The table holds calculated volume per atom and minimum direct gap of 7 crystals of space group P3m1 that contain sulfur. Method: SCAN+rVV10. Program: VASP 6.6.1.

| crystal | volume per atom (Å³) | minimum direct gap (eV) |
|---|---|---|
| AlAgS2 | 18.0 | 2.4 |
| AgGaS2 | 18.5 | 1.5 |
| HgPtS2 | 23.0 | 1.4 |
| GeS | 23.6 | 2.0 |
| Sn4TeS7 | 24.5 | 1.1 |
| Cd5HgSe2S4 | 26.2 | 0.6 |
| HgSnS2 | 26.9 | 1.1 |

Where the minimum direct gap is larger, the volume per atom is mostly smaller. GeS does not follow this. Its minimum direct gap is larger than that of AgGaS2, 2.0 eV against 1.5 eV. Yet its volume per atom is larger: 23.6 Å³ against 18.5 Å³.